Mean nearest-neighbour distance and formation energy calculated for crystals that contain zirconium

The mean nearest-neighbour distance and formation energy of 12 crystals that contain zirconium are listed in the table below. All values were calculated at the PBEsol level with VASP 6.6.1.

| crystal | structure | mean nearest-neighbour distance (Å) | formation energy (eV/atom) |
|---|---|---|---|
| ZrSiO4 | P-4m2 | 1.89 | -2.70 |
| ZrHfW2O8 | P2/m | 2.00 | -2.58 |
| ZrTi2N3 | Cmcm | 2.12 | -1.89 |
| ZrTi2CrN4 | P2/m | 2.11 | -1.54 |
| Zr4Te3SeS4 | R3m | 2.64 | -1.25 |
| Zr2HfAl3Ni3 | Amm2 | 2.55 | -0.66 |
| ZrSn3S8 | R-3m | 2.57 | -0.66 |
| ZrCo2Si6 | P-3m1 | 2.32 | -0.56 |
| ZrCoSi4 | Amm2 | 2.46 | -0.42 |
| Zr6AlSn | Pm-3 | 2.82 | -0.34 |
| ZrTa5Au2 | P-4m2 | 2.68 | -0.12 |
| ZrNb3 | Cmmm | 2.79 | 0.06 |

A larger mean nearest-neighbour distance is generally accompanied by a higher formation energy, although the trend is not strict. Contrary to this tendency, Zr4Te3SeS4 has a larger mean nearest-neighbour distance than ZrCo2Si6 (2.64 Å against 2.32 Å), while its formation energy is lower (-1.25 eV/atom against -0.56 eV/atom). A further exception is found for ZrSn3S8 and ZrCoSi4. Although the mean nearest-neighbour distance of ZrSn3S8 is larger (2.57 Å against 2.46 Å), its formation energy is lower (-0.66 eV/atom against -0.42 eV/atom).